The table lists the maximum gap near the Fermi level and maximum shift of a host atom of 7 point defects in crystals that contain sulfur. I calculated all values with vdW-DF-cx in SIESTA.

```
crystal     crystal structure                                                                         defect  max. gap near the Fermi level (eV)  max. shift of a host atom (Å)
W3MoS8                   Imm2                                      S vacancy (site 4 of 4), cell of 23 atoms                                 0.2                          0.042
Cd2HgSeS2                P3m1  Se-on-Hg antisite, +1.6% biaxial strain in the (0001) plane, cell of 24 atoms                                 0.3                          0.193
BiSb3Te4S2                 Cm                              Te-on-Sb antisite (site 2 of 3), cell of 30 atoms                                 0.2                          0.366
NbAlCd2S6                  R3                                               O interstitial, cell of 31 atoms                                 0.8                          0.538
MgCdS2                   R-3m                                               O interstitial, cell of 29 atoms                                 1.6                          0.719
ZrHfS4                  P-3m1     O interstitial, +1.5% biaxial strain in the (0001) plane, cell of 25 atoms                                 0.7                          0.947
CdZnS2                   P3m1                            S vacancy (next to 1 Cd and 3 Zn), cell of 31 atoms                                 1.3                          1.039
```

Crystals with a larger maximum shift of a host atom mostly have a larger maximum gap near the Fermi level as well. The tendency does not hold for the Te-on-Sb antisite in BiSb3Te4S2 and the Se-on-Hg antisite in Cd2HgSeS2. With 0.366 Å against 0.193 Å, the Te-on-Sb antisite in BiSb3Te4S2 has the larger maximum shift of a host atom, but its maximum gap near the Fermi level, 0.2 eV, is smaller than that of the Se-on-Hg antisite in Cd2HgSeS2, 0.3 eV. At the top of the maximum shift of a host atom range is the S vacancy in CdZnS2 with 1.039 Å, and at the bottom is the S vacancy in W3MoS8 with 0.042 Å.